## A table of density and lattice parameter a for crystals of space group Pm-3m that contain gold

Collected here are 8 crystals of space group Pm-3m that contain gold together with their density and lattice parameter a, as calculated in VASP with PBE. The mean atomic mass in the table is not a result of the calculations but follows directly from the formula.

| crystal | mean atomic mass (u) | density (g/cm³) | a (Å) |
|---|---|---|---|
| Ca4Au | 71.5 | 3.0 | 5.81 |
| Ca3Y3Au | 83.4 | 3.9 | 6.31 |
| Na3AuBi | 95.0 | 4.8 | 5.47 |
| Au3SbS3 | 115.5 | 8.8 | 5.35 |
| HfAu3Sb | 178.2 | 10.7 | 5.18 |
| Cu2Au3 | 143.6 | 11.2 | 4.73 |
| Au3PtSn | 180.9 | 11.4 | 5.09 |
| Cu3Au4 | 139.8 | 12.3 | 5.09 |

Crystals with a larger lattice parameter a tend to have a lower density. One exception is Cu3Au4, which has a larger lattice parameter a than Cu2Au3 (5.09 Å against 4.73 Å) but a higher density (12.3 g/cm³ against 11.2 g/cm³). Among these crystals, Cu2Au3 has the smallest lattice parameter a, 4.73 Å, and Ca3Y3Au the largest, 6.31 Å.